Below are the maximum shift of a host atom, outward shift of the neighbours and maximum gap near the Fermi level for 7 point defects in crystals that contain tin. All values come from PBE calculations that I ran in GPAW.

```
crystal     crystal structure                                               defect  max. shift of a host atom (Å)  mean outward shift of neighbours (Å)  max. gap near the Fermi level (eV)
Si4SnC5                  Imm2           C vacancy (next to 3 Si), cell of 29 atoms                           0.33                                −0.005                                 0.2
Ge2SnTe2Se               P3m1    Sn-on-Ge antisite (6-fold site), cell of 24 atoms                           0.10                                 0.076                                 0.3
Si3Sn                     R3m                  Si-on-Sn antisite, cell of 28 atoms                           0.18                                −0.180                                 0.3
GeSnO4                 Pmn2_1           O vacancy (next to 3 Sn), cell of 23 atoms                           0.14                                −0.015                                 0.6
Si2SnC3                  P3m1     C-on-Si antisite (site 2 of 2), cell of 24 atoms                           0.23                                −0.182                                 0.6
Si5SnC6                  P3m1     Si-on-C antisite (site 5 of 6), cell of 36 atoms                           0.30                                 0.240                                 0.8
SiGe2SnO8                Cmm2  O vacancy (next to 2 Ge and 1 Sn), cell of 23 atoms                           0.29                                −0.087                                 1.4
```

The O vacancy in SiGe2SnO8 has the largest maximum gap near the Fermi level in the table, at 1.4 eV, and the C vacancy in Si4SnC5 the smallest maximum gap near the Fermi level, at 0.2 eV. Comparing maximum shift of a host atom with maximum gap near the Fermi level across these crystals gives no recognisable trend.